The table that follows gives calculated values of maximum zone-centre phonon frequency without LO shift, shear modulus, formation energy and bulk modulus for 7 crystals that contain gallium. All calculations were run in SevenNet 0.13.0 with SevenNet-l3i5+D3(BJ).

```
crystal           max. phonon at Γ, no LO shift (cm⁻¹)  shear modulus (GPa)  formation energy (eV/atom)  bulk modulus (GPa)
AlGaSbAs (R3m)                                     312                   26                       −0.23               62.66
GaIn4P5 (I-4)                                      333                   35                       −0.22               61.57
Ga3InS4 (P3m1)                                     323                   13                       −0.67               32.86
GaIn5Se6 (Cm)                                      246                   12                       −0.49               28.90
GaInSe2 (Pm)                                       261                   13                       −0.51               29.43
Ga3In3Se4S2 (Cm)                                   289                   12                       −0.54               29.20
GaIn3Se3S (Cm)                                     267                   12                       −0.52               30.12
```

- The table shows a general tendency for the bulk modulus to rise with the maximum zone-centre phonon frequency without LO shift, even if individual crystals depart from it.
- A comparison of GaIn4P5 with AlGaSbAs runs the other way. With 333 cm⁻¹ against 312 cm⁻¹, the maximum zone-centre phonon frequency without LO shift of GaIn4P5 is higher, while its bulk modulus, 61.57 GPa against 62.66 GPa, is lower.
- The maximum zone-centre phonon frequency without LO shift ranges from 246 cm⁻¹ for GaIn5Se6 to 333 cm⁻¹ for GaIn4P5.
- The 4 crystals that contain selenium have a mean maximum zone-centre phonon frequency without LO shift of 266 cm⁻¹, compared with 323 cm⁻¹ for the rest.